### Crystals of space group R-3m that contain bismuth, calculated lattice parameter a, band gap and formation energy

This table holds calculated values of the lattice parameter a, band gap and formation energy for 8 crystals of space group R-3m that contain bismuth. All calculations used LDA and were run in VASP 6.6.1. A band gap from LDA is usually smaller than the measured one.

| crystal | a (Å) | band gap (eV) | formation energy (eV/atom) |
|---|---|---|---|
| InBi | 3.4207 | 0.00 | 0.067 |
| MgHfBi2 | 4.0934 | 0.00 | -0.130 |
| MgZrBi2 | 4.1046 | 0.00 | -0.200 |
| Bi2Se3 | 4.1155 | 0.00 | -0.370 |
| AgBiO2 | 3.6162 | 0.71 | -0.938 |
| AgBiF4 | 4.0331 | 2.12 | -2.054 |
| LiBiF4 | 3.9994 | 4.16 | -2.670 |
| NaBiF4 | 4.0056 | 4.44 | -2.714 |

As a rule, the formation energy tends to be lower where the band gap is larger. The mean band gap is 3.57 eV among the 3 crystals that contain fluorine and 0.14 eV among all others.